**Calculated maximum atomic spin moment and maximum gap near the Fermi level of point defects in crystals that contain oxygen**

The table below lists the maximum atomic spin moment and maximum gap near the Fermi level of 8 point defects in crystals that contain oxygen, calculated with PBEsol in Quantum ESPRESSO 7.5.

```json
[
  {"crystal": "KLaO2", "crystal structure": "R-3m", "defect": "La interstitial, cell of 29 atoms", "max. spin moment of an atom (μB)": 0.08, "max. gap near the Fermi level (eV)": 2.997},
  {"crystal": "NaO", "crystal structure": "P-62m", "defect": "P-doped, cell of 36 atoms", "max. spin moment of an atom (μB)": 0.16, "max. gap near the Fermi level (eV)": 0.873},
  {"crystal": "LaOF", "crystal structure": "P4/nmm", "defect": "La interstitial, cell of 25 atoms", "max. spin moment of an atom (μB)": 0.19, "max. gap near the Fermi level (eV)": 3.106},
  {"crystal": "TiO2", "crystal structure": "C2", "defect": "Cl-doped, cell of 24 atoms", "max. spin moment of an atom (μB)": 0.23, "max. gap near the Fermi level (eV)": 3.281},
  {"crystal": "Ta3VO10", "crystal structure": "Amm2", "defect": "10% N", "max. spin moment of an atom (μB)": 0.52, "max. gap near the Fermi level (eV)": 0.676},
  {"crystal": "ScGaO3", "crystal structure": "C2/m", "defect": "16.7% N", "max. spin moment of an atom (μB)": 0.57, "max. gap near the Fermi level (eV)": 2.054},
  {"crystal": "Al2SiO5", "crystal structure": "Pnma", "defect": "Al vacancy (4-fold site), cell of 31 atoms", "max. spin moment of an atom (μB)": 0.59, "max. gap near the Fermi level (eV)": 4.518},
  {"crystal": "Sr2NiWO6", "crystal structure": "I4/m", "defect": "Cu-doped, cell of 40 atoms", "max. spin moment of an atom (μB)": 1.58, "max. gap near the Fermi level (eV)": 0.209}
]
```

No clear relation between maximum gap near the Fermi level and maximum atomic spin moment is apparent in this table.